# Drude plasma energy and product of resistivity and mean free path of crystals with the rock-salt structure

What follows is a table of Drude plasma energy and product of resistivity and mean free path for 13 crystals with the rock-salt structure, computed with PBEsol in ABINIT 10.8.3.

```json
[
  {"crystal": "HfN", "Drude plasma energy (eV)": 9.3, "resistivity × mean free path (×10⁻¹⁶ Ω m²)": 6.491},
  {"crystal": "ZrN", "Drude plasma energy (eV)": 8.9, "resistivity × mean free path (×10⁻¹⁶ Ω m²)": 6.587},
  {"crystal": "TaC", "Drude plasma energy (eV)": 8.3, "resistivity × mean free path (×10⁻¹⁶ Ω m²)": 6.958},
  {"crystal": "TiN", "Drude plasma energy (eV)": 7.9, "resistivity × mean free path (×10⁻¹⁶ Ω m²)": 5.962},
  {"crystal": "NbC", "Drude plasma energy (eV)": 7.6, "resistivity × mean free path (×10⁻¹⁶ Ω m²)": 7.070},
  {"crystal": "YS", "Drude plasma energy (eV)": 7.0, "resistivity × mean free path (×10⁻¹⁶ Ω m²)": 9.729},
  {"crystal": "ScS", "Drude plasma energy (eV)": 6.8, "resistivity × mean free path (×10⁻¹⁶ Ω m²)": 8.481},
  {"crystal": "TiC", "Drude plasma energy (eV)": 3.6, "resistivity × mean free path (×10⁻¹⁶ Ω m²)": 23.434},
  {"crystal": "HfC", "Drude plasma energy (eV)": 3.6, "resistivity × mean free path (×10⁻¹⁶ Ω m²)": 27.017},
  {"crystal": "ScP", "Drude plasma energy (eV)": 3.2, "resistivity × mean free path (×10⁻¹⁶ Ω m²)": 35.113},
  {"crystal": "ZrC", "Drude plasma energy (eV)": 3.2, "resistivity × mean free path (×10⁻¹⁶ Ω m²)": 30.524},
  {"crystal": "ScAs", "Drude plasma energy (eV)": 3.1, "resistivity × mean free path (×10⁻¹⁶ Ω m²)": 37.144},
  {"crystal": "TiSi", "Drude plasma energy (eV)": 2.4, "resistivity × mean free path (×10⁻¹⁶ Ω m²)": 34.646}
]
```

Of all entries, HfN shows the highest Drude plasma energy, 9.3 eV, and TiSi the lowest, 2.4 eV. Mostly, the crystals with a higher Drude plasma energy show a smaller product of resistivity and mean free path. Compare ZrN with TiN: ZrN has the higher Drude plasma energy, 8.9 eV against 7.9 eV, while its product of resistivity and mean free path of 6.587 ×10⁻¹⁶ Ω m² is larger than the 5.962 ×10⁻¹⁶ Ω m² of TiN. The 3 crystals that contain nitrogen have a mean Drude plasma energy of 8.7 eV, the others one of 4.9 eV. With only one element changing down its group, TiC 3.6 eV, ZrC 3.2 eV, HfC 3.6 eV, the Drude plasma energy shows no single direction.